A table of band gaps for crystals of three elements

Using VASP with PBEsol+D3(BJ), the band gaps were calculated for 11 crystals of three elements, and the table below gives the values. Relaxed structures were taken from a prior step with PBE. Unlike the other columns, the mean atomic mass is not calculated but follows directly from the formula.

| crystal | structure | band gap (eV) | mean atomic mass (u) |
|---|---|---|---|
| Cu3AuSn4 | P-3m1 | 0.0 | 107.81 |
| Ga2SbP | P3m1 | 0.0 | 73.05 |
| ZnHg5S6 | Pm | 0.0 | 105.06 |
| SrSnO3 | Pnma | 1.7 | 50.87 |
| SnSiO4 | P2 | 2.5 | 35.13 |
| Hg5PbS6 | Pm | 0.3 | 116.88 |
| Na6PbO5 | I4mm | 1.0 | 35.43 |
| Li3Ag3Sn2 | Pmm2 | 0.0 | 72.73 |
| Zn2SeS | P6_3mc | 1.3 | 60.45 |
| Ga2BiAs | P3m1 | 0.0 | 105.84 |
| GeSnO4 | P2 | 2.2 | 42.56 |

Where the mean atomic mass is higher, the band gap is mostly smaller. An exception to the tendency is found in Hg5PbS6 and Ga2SbP, where the mean atomic mass is higher for Hg5PbS6 (116.88 u versus 73.05 u) while the band gap of Hg5PbS6 is larger (0.3 eV versus 0.0 eV). Averaged over the 4 crystals that contain oxygen, the band gap is 1.9 eV. For the remaining crystals the mean is 0.2 eV. Close in mean atomic mass (35.13 u and 35.43 u), the crystals SnSiO4 and Na6PbO5 are far apart in band gap, at 2.5 eV and 1.0 eV.

Compared with measurement, band gaps from PBEsol+D3(BJ) are usually too small.